# Elastic constants C13 of selected crystals of space group P3m1

The following table summarizes calculated elastic constants C13 for 6 crystals of space group P3m1. The calculations employed PBEsol as implemented in the unnamed code. Unlike the other columns, the mean atomic mass is determined by the formula alone and not by the calculations.

```
crystal     C13 (GPa)  mean atomic mass (u)
Al2GaB3P6          46                 28.50
Zn2Cd2SeS3         44                 66.34
ZrTaNb2N4         166                 64.25
Hg4Te2SeS          33                146.07
SiGe11             27                 68.92
BeCd2Se3           41                 78.46
```

The data indicate an inverse tendency: where the mean atomic mass is higher, the elastic constant C13 is mostly lower. This tendency is not without exceptions. Although ZrTaNb2N4 has the higher mean atomic mass (64.25 u against 28.50 u for Al2GaB3P6), its elastic constant C13 of 166 GPa is higher than that of Al2GaB3P6, 46 GPa. Among the crystals considered, ZrTaNb2N4 has the highest elastic constant C13 (166 GPa), while SiGe11 has the lowest (27 GPa).